**Computed mean nearest-neighbour distance, formation energy and density of crystals of two elements**

For 9 crystals of two elements, the mean nearest-neighbour distance, formation energy and density were computed at the MACE-MPA-0 level with MACE 0.3.16. The values are given in the table. The mean atomic mass was not a result of the calculations but followed from the chemical formula.

| crystal | structure | mean atomic mass (u) | mean nearest-neighbour distance (Å) | formation energy (eV/atom) | density (g/cm³) |
|---|---|---|---|---|---|
| SiO2 | Ima2 | 20 | 1.62 | -2.98 | 1.790 |
| GeO2 | I4_1/amd | 35 | 1.89 | -1.73 | 5.341 |
| FeP | Pnma | 43 | 2.19 | -0.63 | 6.771 |
| Ta4C3 | R3m | 109 | 2.19 | -0.62 | 14.689 |
| NiSi | zinc blende | 43 | 2.23 | 0.27 | 4.206 |
| Ir2N | antifluorite | 133 | 2.27 | 1.34 | 18.394 |
| VAs2 | P6_222 | 67 | 2.69 | -0.08 | 7.365 |
| AlW3 | Fm-3m | 145 | 2.73 | 0.12 | 15.306 |
| BaSi | Cmcm | 83 | 2.95 | -0.43 | 4.345 |

The mean nearest-neighbour distance ranged from 1.62 Å for SiO2 to 2.95 Å for BaSi. The data showed a general tendency for the mean nearest-neighbour distance to be larger where the mean atomic mass was higher.

Against this tendency, the mean atomic mass of Ta4C3 (109 u) exceeded that of VAs2 (67 u), while the mean nearest-neighbour distance of Ta4C3, at 2.19 Å, was smaller than that of VAs2, at 2.69 Å. The trend was likewise not followed by Ir2N relative to BaSi. The mean atomic mass was 133 u for Ir2N and 83 u for BaSi, while the mean nearest-neighbour distance was 2.27 Å for Ir2N and 2.95 Å for BaSi, so a higher mean atomic mass was paired with a mean nearest-neighbour distance that was smaller.